For 6 crystals that contain tantalum, the minimum direct gap and density were calculated with LDA using SIESTA 5.4.2, and the results are collected in the table below. The mean atomic mass listed here requires no calculation beyond averaging the atomic masses in the formula.

```
crystal             mean atomic mass (u)  minimum direct gap (eV)  density (g/cm³)
Cs2RbTaSe8 (I-42m)                 97.00                      0.8              5.2
Sr2ScTaO6 (P4/mmm)                 49.71                      1.2              6.5
Sr2TaBiO6 (Amm2)                   66.12                      1.7              6.9
TaAgO3 (R-3c)                      67.36                      1.8              9.6
ScTa2AlO8 (P2)                     46.82                      3.8              7.4
YTaPb2F12 (C222)                   57.01                      4.4              6.9
```

Of the crystals listed, TaAgO3 has the highest density, at 9.6 g/cm³, and Cs2RbTaSe8 the lowest density, at 5.2 g/cm³. The minimum direct gap and the density broadly rise together: entries whose minimum direct gap is larger mostly have a density that is higher too. YTaPb2F12 and TaAgO3 illustrate an exception: the minimum direct gap of YTaPb2F12 (4.4 eV) is larger than that of TaAgO3 (1.8 eV), but the density of YTaPb2F12 (6.9 g/cm³) is lower than that of TaAgO3 (9.6 g/cm³).